The data set covers 12 films with (11-20) faces. Their surface energy and mean nearest-neighbour distance are computed values, from PBE calculations run in the unnamed plane-wave code.

| crystal | crystal structure | film | surface energy (J/m²) | mean nearest-neighbour distance (Å) |
|---|---|---|---|---|
| ZrNbN2(11-20) | P-6m2 | 9.2 Å | 2.3 | 2.1489 |
| SnC(11-20) | P3m1 | 7.2 Å | 0.7 | 1.9056 |
| AlBN2(11-20) | P3m1 | 5.7 Å | 0.0 | 1.5862 |
| TiAlO3(11-20) | R-3 | 9.9 Å | 1.3 | 1.8717 |
| KBrO3(11-20) | R3m | 18.1 Å | 0.1 | 1.9100 |
| Al2O3(11-20) | R-3c | 4.8 Å | 1.8 | 1.8158 |
| CaGa2(11-20) | P6_3/mmc | 6.8 Å | 0.8 | 2.8354 |
| Si3Ge2SnC2(11-20) | P3m1 | 3.6 Å | 0.5 | 1.9756 |
| Al2AsP(11-20) | R3m | 6.0 Å | 0.8 | 2.3941 |
| Hf3NbC4(11-20) | R-3m | 6.5 Å | 3.4 | 2.1367 |
| CdSnTeSe(11-20) | R3m | 4.3 Å | 0.1 | 2.6903 |
| AlGa2AsP2(11-20) | P3m1 | 3.9 Å | 0.6 | 2.3319 |

CaGa2(11-20) has the largest mean nearest-neighbour distance of all entries, at 2.8354 Å. At the other end is AlBN2(11-20), with 1.5862 Å. Within this table, mean nearest-neighbour distance and surface energy show no clear relationship.